For 10 crystals of space group P-4m2, the band gaps were calculated with PW91 in PySCF and are given in the table. Relaxation of the structures was done first, with PBE. Unlike the other columns, the mean atomic mass needs no calculation beyond the formula.

```
crystal       band gap (eV)  mean atomic mass (u)
Al4BiSb3               0.85                 85.27
Cs2Sn2Br3Cl3           0.74                 84.93
Ge3Sn                  0.00                 84.15
AlInAs2                0.47                 72.91
Al4BiAs3               0.61                 67.71
SiGe3                  0.16                 61.49
Ge3C                   0.00                 57.48
SnC3                   0.42                 38.69
B2PN                   0.57                 16.65
AlBN2                  3.11                 16.45
```

The 4 crystals that contain aluminium have a mean band gap of 1.26 eV, the others one of 0.32 eV. No clear link between band gap and mean atomic mass appears here.